# Crystals that contain calcium, with calculated formation energy, effective electron mass, volume per atom and band gap

This entry recorded the formation energy, effective electron mass, volume per atom and band gap of 7 crystals that contain calcium. All values were calculated at the PBEsol level with VASP 6.6.1.

```
crystal             formation energy (eV/atom)  electron mass (mₑ)  volume per atom (Å³)  band gap (eV)
Ca2SnPbO6 (I4/m)                         -2.01                0.24                 13.29            0.9
CaYCu3S4 (P-43m)                         -0.83                0.26                 21.58            1.3
Ca2YInSe5 (Cmc2_1)                       -1.53                0.39                 25.06            1.3
Ca4Se3O (Pm-3m)                          -2.04                0.38                 22.97            1.9
CaHf2SnO6 (Amm2)                         -3.04                0.77                 13.36            2.7
Ca4SO3 (Pm-3m)                           -2.61                0.49                 16.19            2.7
Ca2ScTaO6 (Fm-3m)                        -3.18                0.53                 12.78            3.1
```

- The table showed a tendency for crystals of higher formation energy to have a smaller band gap.
- Not every crystal followed this tendency. CaYCu3S4, with a formation energy of -0.83 eV/atom, had a higher formation energy than Ca2SnPbO6 (-2.01 eV/atom), yet its band gap of 1.3 eV was larger than the 0.9 eV of Ca2SnPbO6.
- Although the formation energy of Ca2SnPbO6 (-2.01 eV/atom) was close to that of Ca4Se3O (-2.04 eV/atom), the band gap differed markedly between them, 0.9 eV against 1.9 eV.
- Ca2ScTaO6 showed the largest band gap in the table (3.1 eV), while the smallest band gap, 0.9 eV, was found for Ca2SnPbO6.

As is usual with PBEsol, the calculated band gaps were expected to be smaller than measured values.